**Computed longitudinal speed of sound, Poisson's ratio, bulk modulus and minimum optical phonon frequency in crystals of four elements**

Shown below are 7 crystals of four elements with their longitudinal speed of sound, Poisson's ratio, bulk modulus and minimum optical phonon frequency. All values were calculated with PET-OMat-S using UPET.

```
crystal             longitudinal speed of sound (km/s)  Poisson's ratio  bulk modulus (GPa)  min. optical phonon at Γ (cm⁻¹)
Zn6Te3SeS2 (P31m)                                  4.0             0.31               51.47                               45
MgZnCd2S4 (Cm)                                     4.7             0.34               56.26                               50
CoNiPCl (P3m1)                                     4.2             0.38               62.85                               54
Ti3Cr3Al2C4 (P3m1)                                 8.0             0.23              165.66                               69
ZrHf4NbN6 (P3m1)                                   6.1             0.28              253.27                               69
BaScSiH (P-6m2)                                    4.5             0.26               44.95                               97
NbW2CN2 (P-6m2)                                    7.0             0.23              345.45                              138
```

Among these crystals, the minimum optical phonon frequency is highest for NbW2CN2 and lowest for Zn6Te3SeS2, at 138 cm⁻¹ and 45 cm⁻¹ respectively. As a rule, a higher minimum optical phonon frequency goes with a lower Poisson's ratio, though the pattern is not strict. One counterexample is CoNiPCl, whose minimum optical phonon frequency of 54 cm⁻¹ is higher than that of Zn6Te3SeS2 (45 cm⁻¹), although its Poisson's ratio, 0.38, is higher than the 0.31 of Zn6Te3SeS2.